**Net spin moments per atom of crystals that contain iron**

Here are 15 crystals that contain iron together with their net spin moments per atom. These values are calculated, not measured: the method is revPBE, and the program is GPAW. A relaxation with PBEsol provided the crystal structures for these calculations. Unlike the other columns, the mean atomic mass was not calculated with the method above but worked out from the formula.

| crystal | mean atomic mass (u) | net moment per atom (μB) |
|---|---|---|
| BaTiFe2O6 (R3) | 39.29 | 0.00 |
| FeN (rock salt) | 34.93 | 0.00 |
| Fe2TeO6 (P4_2/mnm) | 37.25 | 0.29 |
| Fe2SeO6 (P4_2/mnm) | 31.85 | 0.34 |
| FeMoB (P-62m) | 54.20 | 0.42 |
| FeSi (zinc blende) | 41.97 | 0.49 |
| La2AlFeO6 (C2/m) | 45.66 | 0.50 |
| GaFe3O6 (R3) | 33.33 | 0.50 |
| GaFeSb2O6 (R3) | 46.51 | 0.50 |
| GaFeP2O6 (R3m) | 28.35 | 0.50 |
| Zn4Fe3 (C2/m) | 61.29 | 0.93 |
| Fe2As (P4/nmm) | 62.20 | 1.07 |
| Fe4N (Pm-3m) | 47.48 | 1.75 |
| Fe3CoNiPt (P4mm) | 80.04 | 1.80 |
| Fe3Pd (P-6m2) | 68.49 | 2.01 |

The 7 crystals that contain oxygen have a mean net spin moment per atom of 0.38 μB. For the others, the mean is 1.06 μB. As a rule, mean atomic mass and net spin moment per atom move together in this table. A higher mean atomic mass tends to come with a larger net spin moment per atom, though not in every case. An exception appears with BaTiFe2O6 and GaFeP2O6. Although BaTiFe2O6 has the higher mean atomic mass (39.29 u against 28.35 u), its net spin moment per atom of 0.00 μB is smaller than the 0.50 μB of GaFeP2O6.